**Band gaps of crystals that contain sulfur**

Calculated band gaps for 9 crystals that contain sulfur (PBE, FLEUR MaX-R8.1). Geometries: taken from a prior relaxation with LDA. Mean atomic masses were taken from the formulae and are not outputs of the runs.

| crystal | structure | mean atomic mass (u) | band gap (eV) |
|---|---|---|---|
| Zn5CdS6 | P3m1 | 52.64 | 1.860 |
| NaLuS2 | R-3m | 65.52 | 2.112 |
| SrS | rock salt | 59.84 | 2.360 |
| SnS2 | Fd-3m | 60.94 | 1.131 |
| Ru2AsS | Pmm2 | 77.28 | 0.000 |
| Cd5SeS4 | I4/mmm | 76.93 | 0.000 |
| MgHgS2 | R3m | 72.25 | 0.853 |
| ZnCd3S4 | P-43m | 66.36 | 1.422 |
| Hg3TeS2 | I4/mmm | 132.25 | 0.000 |

There is a general tendency here for a higher mean atomic mass to go with a smaller band gap. The trend fails for NaLuS2 and Zn5CdS6. Although the mean atomic mass of NaLuS2 is higher (65.52 u, against 52.64 u), its band gap is larger, at 2.112 eV against 1.860 eV.